## Calculated ionisation energy, electron affinity and minimum direct gap of films with (001) faces that contain hydrogen

The ionisation energy, electron affinity and minimum direct gap of 7 films with (001) faces that contain hydrogen were calculated with r2SCAN by means of GPAW. The values are reported in the table below. The geometries had been obtained in advance by relaxation with PBEsol.

| crystal | crystal structure | film | ionisation energy (eV) | electron affinity (eV) | minimum direct gap (eV) |
|---|---|---|---|---|---|
| KNaH2(001) | – | 11 Å, Na at the surface | 4.608 | 1.2 | 4.0 |
| NaH(001) | rock salt | 21.6 Å | 4.414 | 0.6 | 4.3 |
| Rb2CaH4(001) | I4/mmm | 21.9 Å | 4.238 | 0.6 | 3.6 |
| NaBH4(001) | P4_2/nmc | 14.5 Å | 7.116 | 0.5 | 6.6 |
| KH(001) | – | 11 Å, K at the surface | 4.027 | 0.4 | 4.1 |
| RbKH2(001) | – | 11 Å, Rb at the surface | 3.337 | 0.4 | 3.7 |
| CsKH2(001) | – | 11 Å, Cs at the surface | 2.056 | 0.3 | 2.8 |

The electron affinity tends to be larger where the ionisation energy is higher. Comparison of NaBH4(001) with NaH(001) shows a departure from this pattern. The ionisation energy of NaBH4(001) is higher (7.116 eV compared with 4.414 eV), whereas its electron affinity is smaller (0.5 eV compared with 0.6 eV). A mean ionisation energy of 5.379 eV is obtained for the 3 crystals that contain sodium, as compared with 3.415 eV for the others. At one end of the range lies NaBH4(001), with an ionisation energy of 7.116 eV, and at the other end lies CsKH2(001), with an ionisation energy of 2.056 eV.